Effective hole mass and minimum direct gap of crystals of space group Pmma that contain oxygen from calculation

We report the effective hole mass and minimum direct gap of 10 crystals of space group Pmma that contain oxygen. Each value was calculated with PBEsol, as implemented in VASP.

```json
[
  {"crystal": "LaTiNO2", "hole mass (mₑ)": 0.4, "minimum direct gap (eV)": 0.7},
  {"crystal": "YHfNO2", "hole mass (mₑ)": 0.5, "minimum direct gap (eV)": 1.0},
  {"crystal": "YZrNO2", "hole mass (mₑ)": 0.5, "minimum direct gap (eV)": 1.1},
  {"crystal": "LuZrNO2", "hole mass (mₑ)": 0.5, "minimum direct gap (eV)": 1.1},
  {"crystal": "LuHfNO2", "hole mass (mₑ)": 0.5, "minimum direct gap (eV)": 1.2},
  {"crystal": "CaPbO2", "hole mass (mₑ)": 0.3, "minimum direct gap (eV)": 1.3},
  {"crystal": "AlHgNO", "hole mass (mₑ)": 1.2, "minimum direct gap (eV)": 1.9},
  {"crystal": "ZrTiO4", "hole mass (mₑ)": 1.7, "minimum direct gap (eV)": 2.2},
  {"crystal": "HfSnO4", "hole mass (mₑ)": 3.8, "minimum direct gap (eV)": 3.0},
  {"crystal": "ZrHfO4", "hole mass (mₑ)": 2.6, "minimum direct gap (eV)": 4.4}
]
```

Crystals with a larger minimum direct gap tend to have a larger effective hole mass as well. Compared with YHfNO2, CaPbO2 has a larger minimum direct gap (1.3 eV against 1.0 eV) but a smaller effective hole mass (0.3 mₑ against 0.5 mₑ), contrary to the trend.